### Calculated shear modulus, elastic constant C11, elastic constant C44 and density for elemental crystals

For 9 elemental crystals we have calculated the shear modulus, elastic constant C11, elastic constant C44 and density with rev-vdW-DF2, and the runs were done in VASP 6.6.1. The results are tabulated below.

```json
[
  {"crystal": "Sn", "structure": "diamond", "shear modulus (GPa)": 20.3, "C11 (GPa)": 56.67, "C44 (GPa)": 26.10, "density (g/cm³)": 5.46},
  {"crystal": "Au", "structure": "fcc", "shear modulus (GPa)": 21.0, "C11 (GPa)": 172.69, "C44 (GPa)": 31.34, "density (g/cm³)": 18.68},
  {"crystal": "Ag", "structure": "fcc", "shear modulus (GPa)": 31.0, "C11 (GPa)": 126.86, "C44 (GPa)": 47.43, "density (g/cm³)": 10.42},
  {"crystal": "As", "structure": "R-3m", "shear modulus (GPa)": 34.1, "C11 (GPa)": 135.71, "C44 (GPa)": 42.44, "density (g/cm³)": 5.67},
  {"crystal": "Ti", "structure": "fcc", "shear modulus (GPa)": 36.6, "C11 (GPa)": 139.16, "C44 (GPa)": 55.71, "density (g/cm³)": 4.70},
  {"crystal": "Mn", "structure": "bcc", "shear modulus (GPa)": 48.0, "C11 (GPa)": 245.16, "C44 (GPa)": 132.34, "density (g/cm³)": 8.57},
  {"crystal": "Cu", "structure": "fcc", "shear modulus (GPa)": 52.2, "C11 (GPa)": 183.86, "C44 (GPa)": 80.83, "density (g/cm³)": 9.01},
  {"crystal": "Ru", "structure": "fcc", "shear modulus (GPa)": 187.8, "C11 (GPa)": 491.80, "C44 (GPa)": 248.05, "density (g/cm³)": 12.37},
  {"crystal": "C", "structure": "diamond", "shear modulus (GPa)": 517.2, "C11 (GPa)": 1051.95, "C44 (GPa)": 558.82, "density (g/cm³)": 3.51}
]
```

Shear modulus runs from 20.3 GPa for Sn up to 517.2 GPa for C. Taken across the table, the crystals with the higher shear modulus mostly show the higher elastic constant C44 too. Compare As and Ag. Although As has the higher shear modulus (34.1 GPa, with 31.0 GPa for Ag), its elastic constant C44 is lower, at 42.44 GPa against 47.43 GPa.